# Calculated density and mean nearest-neighbour distance of crystals of two elements

The table lists the density and mean nearest-neighbour distance of 10 crystals of two elements, as calculated with SevenNet-0 in SevenNet 0.13.0.

| crystal | density (g/cm³) | mean nearest-neighbour distance (Å) |
|---|---|---|
| WN (rock salt) | 15.8 | 2.18 |
| CoRu (WC type) | 10.6 | 2.56 |
| TiRh (CsCl type) | 8.3 | 2.70 |
| La3In (Cu3Au type) | 6.8 | 3.59 |
| ZrAs (P6_3/mmc) | 6.7 | 2.73 |
| AgBr (zinc blende) | 5.0 | 2.73 |
| Al2Ni (P2_1/m) | 4.6 | 2.45 |
| Sr3As4 (Fdd2) | 4.5 | 2.78 |
| Al2Cu (I4/mcm) | 4.4 | 2.53 |
| Al2O3 (Cmcm) | 4.0 | 1.88 |

For La3In a mean nearest-neighbour distance of 3.59 Å was obtained, the largest in the set, and for Al2O3 one of 1.88 Å, the smallest. The density does not follow the mean nearest-neighbour distance in any clear way here. A clear difference in density is found between CoRu (10.6 g/cm³) and Al2Cu (4.4 g/cm³), despite a nearly identical mean nearest-neighbour distance of 2.56 Å and 2.53 Å.